Table of density, mean nearest-neighbour distance and formation energy for crystals of space group C2

This table contains 18 crystals of space group C2 together with their density, mean nearest-neighbour distance and formation energy, each calculated with PET-OMat-S as implemented in UPET 0.3.1.

| crystal | density (g/cm³) | mean nearest-neighbour distance (Å) | formation energy (eV/atom) |
|---|---|---|---|
| AgAu2Pt3 | 18.093 | 2.813 | 0.016 |
| TaAl2W3Mo2 | 12.808 | 2.577 | -0.109 |
| TaAlAs | 9.520 | 2.646 | -0.239 |
| TiTa3Si6Ge2 | 8.333 | 2.577 | -0.423 |
| Zr2Hf3Ti2Si5 | 7.472 | 2.719 | -0.421 |
| Ge7SnPb6 | 6.741 | 2.756 | 0.225 |
| ZrNiSi2Ge2 | 6.095 | 2.623 | -0.133 |
| ZnCd5Se6 | 5.958 | 2.649 | -0.520 |
| Ge7Sn5 | 5.910 | 2.627 | 0.133 |
| Ga3In5Te8 | 5.788 | 2.861 | -0.293 |
| Al3GaFe2 | 5.602 | 2.509 | -0.245 |
| Cd2Cu3AgSn2Se8 | 5.523 | 2.503 | -0.362 |
| Ga2In4SbAs5 | 5.278 | 2.615 | -0.219 |
| Ga2In3As5 | 5.246 | 2.551 | -0.265 |
| Si3GeSn2N8 | 5.090 | 1.803 | -0.428 |
| V2MnCuSe7 | 4.883 | 2.385 | -0.331 |
| AlBN2 | 2.999 | 1.560 | -1.120 |
| KCrP2S7 | 2.272 | 2.207 | -0.572 |

Of the crystals in the table, Ga3In5Te8 has the largest mean nearest-neighbour distance (2.861 Å) and AlBN2 the smallest mean nearest-neighbour distance (1.560 Å). Crystals with a higher density tend to have a larger mean nearest-neighbour distance, although not without exception. One deviation concerns TaAl2W3Mo2 and Ga3In5Te8: with 12.808 g/cm³ against 5.788 g/cm³, TaAl2W3Mo2 has the higher density, yet its mean nearest-neighbour distance, 2.577 Å, is smaller than the 2.861 Å of Ga3In5Te8.